### Sulfur-doped crystals, computed gap between filled and empty levels and substitution energy

The table holds calculated gap between filled and empty levels and substitution energy of 10 sulfur-doped crystals. Method: r2SCAN. Program: unnamed code.

<table>
<tr><th>crystal</th><th>crystal structure</th><th>defect</th><th>gap between filled and empty levels (eV)</th><th>substitution energy (eV)</th></tr>
<tr><td>MgSiO3</td><td>Pnma</td><td>S-doped, cell of 40 atoms</td><td>5.077</td><td>6.6</td></tr>
<tr><td>KNbO3</td><td>P4mm</td><td>S-doped, cell of 40 atoms</td><td>1.324</td><td>4.2</td></tr>
<tr><td>Sr3Al2O6</td><td>I4/mmm</td><td>S-doped, cell of 44 atoms</td><td>1.996</td><td>4.7</td></tr>
<tr><td>LiNbO3</td><td>R3c</td><td>S-doped, cell of 40 atoms</td><td>2.427</td><td>4.2</td></tr>
<tr><td>Si2GeN4</td><td>Imma</td><td>S-doped, cell of 28 atoms</td><td>0.000</td><td>4.2</td></tr>
<tr><td>YGaO3</td><td>Pnma</td><td>S-doped, cell of 40 atoms</td><td>4.059</td><td>4.6</td></tr>
<tr><td>Ca2SiO4</td><td>I4/mmm</td><td>S-doped, cell of 35 atoms</td><td>4.279</td><td>6.5</td></tr>
<tr><td>ScInN2</td><td>Pmn2_1</td><td>S-doped, cell of 32 atoms</td><td>0.000</td><td>0.6</td></tr>
<tr><td>CuBSe2</td><td>I-42d</td><td>S-doped, cell of 32 atoms</td><td>1.703</td><td>-0.5</td></tr>
<tr><td>Cu3PSe4</td><td>Pmn2_1</td><td>S-doped, cell of 32 atoms</td><td>0.398</td><td>-0.3</td></tr>
</table>

Crystals with a larger gap between filled and empty levels mostly have a higher substitution energy as well. S-doped CuBSe2 does not follow this. Its gap between filled and empty levels is larger than that of S-doped Si2GeN4, 1.703 eV against 0.000 eV. Yet its substitution energy is lower: -0.5 eV against 4.2 eV.